Minimum direct gaps of crystals that contain silicon

With PBE in SIESTA 5.4.2, the minimum direct gaps were calculated for 14 crystals that contain silicon. The table collects the results. All structures were first relaxed with PBEsol, and these relaxed structures were used here. No calculation is needed for the mean atomic mass, which follows from the formula alone.

```
crystal,structure,mean atomic mass (u),minimum direct gap (eV)
Si13Ge,R3m,31,1.4
HfSiC2,Cm,58,0.8
SiSn6O8,P6_3mc,58,1.7
SiGe3,P3m1,61,0.3
TiSi3Sn2O12,P2,31,3.5
LaScSi2O7,C2,32,4.9
TiSi3O8,R3m,22,4.4
Si2GeN4,Cc,26,3.6
Si3Ge3N8,P-6,30,3.3
ZrHfSi2O8,I-4m2,38,5.1
Si4Ge,R3m,37,1.3
SiGe,R3m,50,0.8
ZrSi2O6,C2,27,5.5
SiGe,wurtzite,50,0.5
```

The largest minimum direct gap in the table belongs to ZrSi2O6, at 5.5 eV, and the smallest to SiGe3, at 0.3 eV. As a tendency, mean atomic mass drops as minimum direct gap grows. Entries with a larger minimum direct gap generally show a lower mean atomic mass. Against this tendency, ZrHfSi2O8 has a larger minimum direct gap than Si3Ge3N8 (5.1 eV against 3.3 eV) but a higher mean atomic mass (38 u against 30 u).